The minimum direct gap, surface energy and mean nearest-neighbour distance shown here for 9 films with (010) faces come from PBEsol calculations run in the unnamed code.

| crystal | crystal structure | film | minimum direct gap (eV) | surface energy (J/m²) | mean nearest-neighbour distance (Å) |
|---|---|---|---|---|---|
| Li2O(010) | Pnma | 9.3 Å | 2.65 | 0.87 | 1.8824 |
| ScInN2(010) | Cm | 8.9 Å | 1.27 | 1.54 | 2.0654 |
| HfO2(010) | Pnma | 6.6 Å | 4.83 | 1.00 | 2.0847 |
| Na2PbO2(010) | P2_12_12_1 | 10.1 Å | 2.25 | 0.73 | 2.2190 |
| Ga5InP6(010) | Cm | 17.5 Å | 1.35 | 0.85 | 2.3568 |
| Sn2S3(010) | Pnma | 7.6 Å | 1.66 | 0.40 | 2.4471 |
| Ga2HgSe2(010) | C2/m | 3.7 Å | 1.46 | 0.40 | 2.5415 |
| SrSnS2(010) | P2_1/c | 17.5 Å | 1.38 | 0.29 | 2.6915 |
| KNa2Cl3(010) | Immm | 14.8 Å | 4.93 | 0.13 | 2.8375 |

KNa2Cl3(010) comes out on top for minimum direct gap with 4.93 eV, while ScInN2(010) sits at the bottom with 1.27 eV. In this table, the surface energy and the minimum direct gap don't seem to be related in any clear way.